The density, formation energy and mean nearest-neighbour distance tabulated here were calculated for 11 crystals of space group C2 that contain sulfur. The calculations used PET-OMat-S and were run in UPET. The mean atomic mass listed here requires no calculation beyond averaging the atomic masses in the formula.

| crystal | density (g/cm³) | formation energy (eV/atom) | mean nearest-neighbour distance (Å) | mean atomic mass (u) |
|---|---|---|---|---|
| Cd4Hg2Te4SeS | 6.05 | -0.37 | 2.7493 | 122.69 |
| Ga2Cu2SeS3 | 4.60 | -0.55 | 2.3252 | 55.21 |
| In2TeS2 | 5.30 | -0.37 | 2.6465 | 84.27 |
| Pb4Te2SeS | 7.64 | -0.46 | 3.0288 | 149.38 |
| Na6HS2Cl | 1.51 | -0.95 | 2.4899 | 23.85 |
| NaCrP2S7 | 2.14 | -0.51 | 2.1675 | 32.85 |
| Zn5Se2S3 | 4.49 | -0.77 | 2.3849 | 58.10 |
| Au6TeSCl2 | 9.77 | 0.03 | 2.5777 | 141.24 |
| KCrP2S7 | 2.27 | -0.57 | 2.2068 | 34.31 |
| Li2In2SeS3 | 3.59 | -0.94 | 2.4800 | 52.33 |
| Li2Al2SeS3 | 2.41 | -1.24 | 2.3344 | 30.37 |

In terms of formation energy, Au6TeSCl2 (0.03 eV/atom) and Li2Al2SeS3 (-1.24 eV/atom) mark the two ends of the range. Taken as a whole, the table suggests that a higher mean atomic mass usually accompanies a higher formation energy. An exception is NaCrP2S7 compared with Zn5Se2S3: although the formation energy of NaCrP2S7 is higher (-0.51 eV/atom against -0.77 eV/atom), its mean atomic mass is lower (32.85 u against 58.10 u). The 4 crystals that contain tellurium have a mean formation energy of -0.29 eV/atom, against -0.79 eV/atom for the rest.